Bulk modulus, volume per atom and Young's modulus in a set of crystals of two elements

For 13 crystals of two elements the calculated bulk modulus, volume per atom and Young's modulus are given below. The calculations used PET-OMAD-S and were run in UPET.

| crystal | bulk modulus (GPa) | volume per atom (Å³) | Young's modulus (GPa) |
|---|---|---|---|
| HgTe (wurtzite) | 37.74 | 34.6 | 27.48 |
| RbCl (CsCl type) | 19.75 | 29.4 | 28.57 |
| CaCl2 (Pbcn) | 30.16 | 27.0 | 27.15 |
| Sb3Se8 (R-3) | 41.18 | 25.3 | 39.65 |
| CaAl2 (I4/mmm) | 44.07 | 21.8 | 51.28 |
| HfS2 (P2_1/c) | 68.05 | 19.4 | 106.76 |
| Hf2Ta3 (C2/m) | 130.00 | 19.0 | 77.74 |
| Ti3Hg (Cu3Au type) | 120.02 | 16.9 | 96.13 |
| NbAg3 (Fm-3m) | 140.77 | 16.8 | 86.79 |
| TiAs (rock salt) | 121.01 | 16.8 | 165.01 |
| WSi (WC type) | 222.25 | 14.6 | 251.29 |
| Pd8Mo (I4/mmm) | 207.16 | 14.5 | 192.98 |
| CuIr (P4/nmm) | 239.46 | 12.9 | 326.46 |

In most pairs of crystals, the one with the larger volume per atom has the lower Young's modulus. HfS2 and NbAg3 go against this tendency. HfS2 has the larger volume per atom (19.4 Å³ against 16.8 Å³), yet its Young's modulus is higher (106.76 GPa against 86.79 GPa). Of all entries, CuIr shows the highest Young's modulus (326.46 GPa) and CaCl2 the lowest (27.15 GPa).